Computed band gap, formation energy and effective electron mass for crystals that contain oxygen

This table collects PBE results for the band gap, formation energy and effective electron mass of 11 crystals that contain oxygen. I performed the calculations with VASP 6.6.1. Note on the mass column: these values follow from the formulas and were not computed.

<table>
<tr><th>crystal</th><th>band gap (eV)</th><th>mean atomic mass (u)</th><th>formation energy (eV/atom)</th><th>electron mass (mₑ)</th></tr>
<tr><td>Mg2Zn2Cd2S5O (Cm)</td><td>1.3</td><td>48.4</td><td>-1.033</td><td>0.2</td></tr>
<tr><td>KLaMgWO6 (F-43m)</td><td>2.6</td><td>48.2</td><td>-2.615</td><td>1.2</td></tr>
<tr><td>ZrHfCd2O6 (I4/m)</td><td>1.2</td><td>59.1</td><td>-2.397</td><td>0.3</td></tr>
<tr><td>Zn2GaInO5 (P6_3/mmc)</td><td>1.2</td><td>43.9</td><td>-1.596</td><td>0.2</td></tr>
<tr><td>La2AlGaO6 (P4/mmm)</td><td>3.4</td><td>47.1</td><td>-2.960</td><td>0.6</td></tr>
<tr><td>NaYZr2O6 (Fm-3m)</td><td>2.5</td><td>39.0</td><td>-2.928</td><td>0.5</td></tr>
<tr><td>YScIn2O6 (P-3m1)</td><td>2.0</td><td>45.9</td><td>-2.483</td><td>0.3</td></tr>
<tr><td>Sr4Sb2O (I4/mmm)</td><td>1.0</td><td>87.1</td><td>-1.580</td><td>0.2</td></tr>
<tr><td>Ba3SrZr4O12 (Pm)</td><td>3.3</td><td>52.8</td><td>-3.292</td><td>0.6</td></tr>
<tr><td>LiLaSn2O6 (Fm-3m)</td><td>1.4</td><td>47.9</td><td>-1.959</td><td>0.2</td></tr>
<tr><td>TaSbO5 (I4mm)</td><td>1.7</td><td>54.7</td><td>-1.906</td><td>0.9</td></tr>
</table>

The band gap ranges from 1.0 eV for Sr4Sb2O to 3.4 eV for La2AlGaO6. As a rule, though not without exceptions, the crystals with a higher formation energy are those whose band gap is smaller. An exception is found for TaSbO5 and ZrHfCd2O6: the formation energy of TaSbO5 is higher (-1.906 eV/atom against -2.397 eV/atom), yet its band gap is larger (1.7 eV against 1.2 eV).

As is usual for PBE, the band gaps reported here are likely smaller than the measured values.